Calculated values of shear modulus and transverse speed of sound for crystals of four elements

Calculated shear modulus and transverse speed of sound of 13 crystals of four elements are collected in the table. All values were obtained with PET-OMAD-S in UPET.

| crystal | shear modulus (GPa) | transverse speed of sound (km/s) |
|---|---|---|
| Cs3KI2Cl2 (I4/mmm) | 5.67 | 1.3 |
| Rb2InAgBr6 (Fm-3m) | 10.44 | 1.5 |
| Sr2BIN2 (R-3m) | 11.81 | 1.7 |
| Zn6CdHgS8 (P3m1) | 27.26 | 2.4 |
| Ca2WMoO8 (I-4) | 33.27 | 2.5 |
| LiMgPtSn (F-43m) | 39.11 | 2.1 |
| LuScPt2Bi2 (R3m) | 45.22 | 1.9 |
| Al2GaAs2N (Imm2) | 49.06 | 3.3 |
| Y2VAsO8 (I-4m2) | 53.40 | 3.4 |
| AlGaPN (P222_1) | 63.51 | 4.0 |
| B5SbAs2P2 (R3m) | 101.46 | 4.6 |
| ZrHf2TiN4 (P2/m) | 146.57 | 3.8 |
| HfNbAlN3 (P-3m1) | 147.03 | 4.0 |

Of the crystals in the table, HfNbAlN3 has the highest shear modulus (147.03 GPa) and Cs3KI2Cl2 the lowest shear modulus (5.67 GPa). The shear modulus mostly increases together with the transverse speed of sound. The trend does not hold for Zn6CdHgS8 and LuScPt2Bi2. Although the transverse speed of sound of Zn6CdHgS8 is higher (2.4 km/s compared with 1.9 km/s), its shear modulus is lower, at 27.26 GPa against 45.22 GPa. The 5 crystals that contain nitrogen have a mean shear modulus of 83.60 GPa, compared with 39.48 GPa for the others.